## Crystals that contain barium: Sommerfeld coefficient, maximum lasting d-shell moment and quasiparticle mass enhancement

This table contains 10 crystals that contain barium. Their Sommerfeld coefficient, maximum lasting d-shell moment and quasiparticle mass enhancement were not taken from experiment but calculated with PBEsol+DMFT in w2dynamics. The geometries are those obtained from an earlier relaxation with PBEsol. DMFT describes the paramagnet at 600 K.

```
crystal,structure,Sommerfeld coefficient γ (mJ/(K²·mol of atoms)),max. lasting moment of a d shell (μB),mass enhancement
BaTiSe3,P4mm,0.32,0.01,1.1
BaTiGaIr,F-43m,0.40,0.12,1.2
BaNiS3,P6_3/mmc,0.57,0.05,1.1
Ba2NiPtSe6,P-3m1,0.71,0.12,1.1
BaNbO3,cubic perovskite,0.84,0.18,1.2
BaCo2Ge2,I4/mmm,1.04,0.12,1.3
BaMoO3,cubic perovskite,1.46,0.45,1.5
BaNiSe3,P6_3/mmc,2.02,0.14,1.1
BaCu3O4,Cmmm,2.80,0.44,3.0
BaRuO3,cubic perovskite,6.52,0.98,2.1
```

Of the crystals listed, 4 contain oxygen. Their mean quasiparticle mass enhancement is 1.9, against 1.2 for the remaining entries. The quasiparticle mass enhancement and the maximum lasting d-shell moment largely increase together: the larger the maximum lasting d-shell moment, the larger the quasiparticle mass enhancement in most cases. One deviation is found for BaNiSe3 and BaTiGaIr. The maximum lasting d-shell moment is 0.14 μB for BaNiSe3 and 0.12 μB for BaTiGaIr, while the quasiparticle mass enhancement is 1.1 and 1.2, so the quasiparticle mass enhancement of BaNiSe3 is smaller despite its larger maximum lasting d-shell moment.